**Crystals of four elements compared by densities**

This table holds densities for 7 crystals of four elements. The values come from PBEsol calculations run in SIESTA 5.4.2. The mean atomic mass is not a result of the calculations. It follows directly from the formula.

```
crystal     structure  density (g/cm³)  mean atomic mass (u)
AlGaIn4Sb6         Cm             5.40                107.21
YAuSO             R3m             6.90                 83.48
GaIn3AsN3        Amm2             6.30                 66.39
HfNbMo2N4        P3m1            10.34                 64.92
Na2Ta2S3O3         R3             5.71                 55.21
HfTiNb2O8        Cmm2             6.44                 45.01
Na4SrSeC        P-6m2             2.65                 38.65
```

Sorting the crystals by density leaves the mean atomic masses without a clear trend. No crystal here exceeds the density of HfNbMo2N4, which is 10.34 g/cm³, and none falls below that of Na4SrSeC, which is 2.65 g/cm³.